Below we give the band gap and energy above the bulk for 10 single layers, as calculated with rVV10 in Quantum ESPRESSO.

```
crystal    band gap (eV)  energy above the bulk (J/m²)
TiSnSe4             0.00                         0.412
CdPbTe2             0.00                         0.827
PbBr2               2.67                         0.238
MgCl2               5.86                         0.232
PdS2                1.16                         0.501
CdGeSe3             0.00                         0.586
Al2InP3             0.00                         0.959
TiS5                0.00                         0.352
Ti2PbBiO6           0.00                         0.669
WMoTe4              1.02                         0.458
```

The band gap and the energy above the bulk run in opposite directions: where the band gap is larger, the energy above the bulk is usually lower. The trend does not hold for PdS2 and TiS5. Although the band gap of PdS2 is larger (1.16 eV against 0.00 eV), its energy above the bulk is higher (0.501 J/m² against 0.352 J/m²). The energy above the bulk ranges from 0.232 J/m² for MgCl2 to 0.959 J/m² for Al2InP3.